Table of calculated maximum atomic spin moment and maximum gap near the Fermi level: point defects in crystals that contain titanium

The table below lists the maximum atomic spin moment and maximum gap near the Fermi level of 7 point defects in crystals that contain titanium. All values were calculated with revPBE in GPAW. Before these calculations, the structures were relaxed with PBE.

```
crystal,crystal structure,defect,max. spin moment of an atom (μB),max. gap near the Fermi level (eV)
ZrTi2Pb3O9,Pmm2,11.1% N,0.2,1.530
PbTiO3,Cmm2,"25% In, +1% biaxial strain in the (110) plane",0.3,0.720
Ba2ZrTiO6,Fm-3m,16.7% N,0.3,1.219
HfTi3O8,P2/m,12.5% F,0.4,2.309
TiSiO4,Pnc2,"Ti vacancy, cell of 23 atoms",0.4,1.679
SrTiO3,cubic perovskite,"Ti-on-Sr antisite, cell of 40 atoms",1.4,1.716
Ti3NiO6,R3,"Co-doped, cell of 40 atoms",2.1,0.422
```

The largest maximum atomic spin moment in the table belongs to Co-doped Ti3NiO6 (2.1 μB), and the smallest belongs to ZrTi2Pb3O9 with 11.1% N (0.2 μB). The maximum gap near the Fermi level does not follow the maximum atomic spin moment in any clear way across this set.